## Crystals of three elements, calculated net spin moment per atom and density

VASP calculations with PBE provided the net spin moment per atom and density of the 11 crystals of three elements in the table.

| crystal | structure | net moment per atom (μB) | density (g/cm³) |
|---|---|---|---|
| FeSbO4 | I4_1md | 0.5 | 5.93 |
| MnMoN | Imma | 0.3 | 8.22 |
| GdYBi2 | R-3m | 1.7 | 8.55 |
| MnGa2O4 | spinel | 0.0 | 5.50 |
| CrSe2O6 | P2_1/c | 0.2 | 3.75 |
| Fe2Co2Ni | C2/m | 1.8 | 8.50 |
| Mn3CoTe4 | C2/m | 0.3 | 7.07 |
| MnFe2Ge | Heusler | 0.8 | 8.63 |
| Fe6NiPt | P4/mmm | 2.2 | 9.87 |
| LiV2O4 | spinel | 0.4 | 4.06 |
| V4P2C | P-62m | 0.0 | 5.56 |

The net spin moment per atom and the density tend to increase together across the table. Contrary to this tendency, the density of FeSbO4 (5.93 g/cm³) is lower than that of MnMoN (8.22 g/cm³), even though the net spin moment per atom of FeSbO4 (0.5 μB) is larger than that of MnMoN (0.3 μB). Another exception concerns Fe2Co2Ni and MnFe2Ge. The net spin moment per atom of Fe2Co2Ni, 1.8 μB, is larger than that of MnFe2Ge, 0.8 μB, yet the density of Fe2Co2Ni, 8.50 g/cm³, is lower than that of MnFe2Ge, 8.63 g/cm³. The 4 crystals that contain iron have a mean net spin moment per atom of 1.3 μB, the others a mean of 0.4 μB.

Densities obtained with PBE are usually slightly lower than measured, since the calculated volumes are slightly larger.